For 12 point defects in crystals that contain scandium, the maximum gap near the Fermi level, defect formation energy and outward shift of the neighbours given here were obtained from r2SCAN calculations carried out with the unnamed code.

| crystal | crystal structure | defect | max. gap near the Fermi level (eV) | defect formation energy (eV) | mean outward shift of neighbours (Å) |
|---|---|---|---|---|---|
| YSc2InN4 | I-4m2 | N vacancy (next to 2 In, 3 Sc and 1 Y), −0.75% biaxial strain in the (001) plane, cell of 39 atoms | 0.76 | 2.58 | 0.04 |
| ScAlO3 | R3c | O vacancy, cell of 39 atoms | 2.81 | 7.07 | −0.01 |
| Sc3In2N5 | Immm | In-on-Sc antisite (site 2 of 2), cell of 30 atoms | 1.77 | 4.76 | 0.05 |
| Sc2AlIn2N5 | R3m | Al-on-Sc antisite (site 2 of 2), cell of 40 atoms | 1.99 | 2.16 | −0.08 |
| ScTaPb2O6 | Amm2 | Pb vacancy, cell of 29 atoms | 2.23 | 4.43 | 0.24 |
| Sc3Ga2InN6 | P3m1 | Sc-on-In antisite, cell of 48 atoms | 1.48 | −4.57 | −0.03 |
| ScInSi2O7 | C2 | Si vacancy, cell of 32 atoms | 2.66 | 15.67 | 0.37 |
| ScInN2 | R-3m | N vacancy (next to 6 Sc), cell of 31 atoms | 0.80 | 4.71 | 0.07 |
| Sc3Al2InN6 | P4mm | Al-on-In antisite, cell of 48 atoms | 0.66 | −3.05 | −0.11 |
| ScGaO3 | Cm | O vacancy (next to 1 Ga and 2 Sc), cell of 29 atoms | 2.30 | 5.71 | −0.19 |
| YScTa2O8 | P2 | O vacancy (next to 1 Sc, 1 Ta and 1 Y), cell of 23 atoms | 3.18 | 7.17 | −0.03 |
| Sc2O3 | C2/m | Sc vacancy (site 3 of 3), cell of 44 atoms | 3.28 | 13.81 | 0.16 |

The defect formation energy and the maximum gap near the Fermi level tend to rise together: where the defect formation energy is higher, the maximum gap near the Fermi level is mostly larger too. The tendency does not hold for every pair. The N vacancy in ScInN2 has the higher defect formation energy (4.71 eV against 2.16 eV for the Al-on-Sc antisite in Sc2AlIn2N5), yet its maximum gap near the Fermi level of 0.80 eV is smaller than that of the Al-on-Sc antisite in Sc2AlIn2N5, at 1.99 eV. For the 6 crystals that contain oxygen, the mean maximum gap near the Fermi level comes to 2.74 eV, and for the others to 1.24 eV. Of all the crystals in the table, the Sc vacancy in Sc2O3 shows the largest maximum gap near the Fermi level (3.28 eV) and the Al-on-In antisite in Sc3Al2InN6 the smallest (0.66 eV).

All defects considered here are neutral, with energies given for atoms exchanged with the pure elements.